Copper interstitials, computed defect formation energy and maximum shift of a host atom

The table below lists the defect formation energy and maximum shift of a host atom of 9 copper interstitials, calculated with PBEsol in VASP.

| crystal | crystal structure | defect | defect formation energy (eV) | max. shift of a host atom (Å) |
|---|---|---|---|---|
| GeSn | P3m1 | Cu interstitial, cell of 25 atoms | 1.248 | 0.05 |
| GaIn2Sb3 | P3m1 | Cu interstitial, cell of 25 atoms | 1.221 | 0.09 |
| Cd5Te4S | R3m | Cu interstitial, cell of 31 atoms | 1.507 | 0.18 |
| AlIn5N6 | R3 | Cu interstitial, cell of 25 atoms | 3.044 | 0.23 |
| PbS | rock salt | Cu interstitial, cell of 33 atoms | 1.127 | 0.31 |
| RbCu4S3 | P4/mmm | Cu interstitial, cell of 33 atoms | 0.707 | 0.34 |
| BeCdSeS | Pmm2 | Cu interstitial, cell of 33 atoms | 2.647 | 0.46 |
| AlIn2N3 | Cm | Cu interstitial, cell of 37 atoms | 3.490 | 0.68 |
| CdO | Imm2 | Cu interstitial, −1% biaxial strain in the (110) plane, cell of 33 atoms | 1.081 | 0.91 |

The table does not suggest any clear connection between the maximum shift of a host atom and the defect formation energy.

The defect energies are for neutral defects, with atoms exchanged against the pure elements.